The table below lists surface energy, mean nearest-neighbour distance and ionisation energy for 9 films that contain tin, calculated with PBEsol in GPAW.

```
crystal	crystal structure	film	surface energy (J/m²)	mean nearest-neighbour distance (Å)	ionisation energy (eV)
SnO2(001)	rutile	6.4 Å	1.85	1.983	6.95
Ge2SnO6(001)	C2/c	8.0 Å	1.42	1.826	7.06
GeSnPbC(11-20)	R3m	4.1 Å	0.58	2.252	4.57
CdSnAs2(110)	I-42d	6.5 Å	0.57	2.594	4.98
Ge4SnTe3Se2(010)	Cm	6.2 Å	0.43	2.618	4.76
Ge2SnSe2S(11-20)	P3m1	7.9 Å	0.30	2.542	4.81
CdSnTeSe(11-20)	R3m	8.5 Å	0.30	2.720	4.52
SnPb2S3(100)	Immm	8.3 Å	0.30	2.664	4.47
SnPbTe2(110)	P4/mmm	9.5 Å	0.27	3.075	4.09
```

Crystals with a higher surface energy tend to have a smaller mean nearest-neighbour distance, though not without exceptions. Compare Ge4SnTe3Se2(010) with Ge2SnSe2S(11-20): surface energy 0.43 J/m² against 0.30 J/m², so Ge4SnTe3Se2(010) has the higher surface energy. Its mean nearest-neighbour distance, 2.618 Å, is still larger than the 2.542 Å of Ge2SnSe2S(11-20).

Of all entries, SnO2(001) has the highest surface energy, at 1.85 J/m². SnPbTe2(110) has the lowest, at 0.27 J/m². 3 of the crystals contain tellurium. Their mean surface energy is 0.33 J/m², compared with 0.84 J/m² for the rest.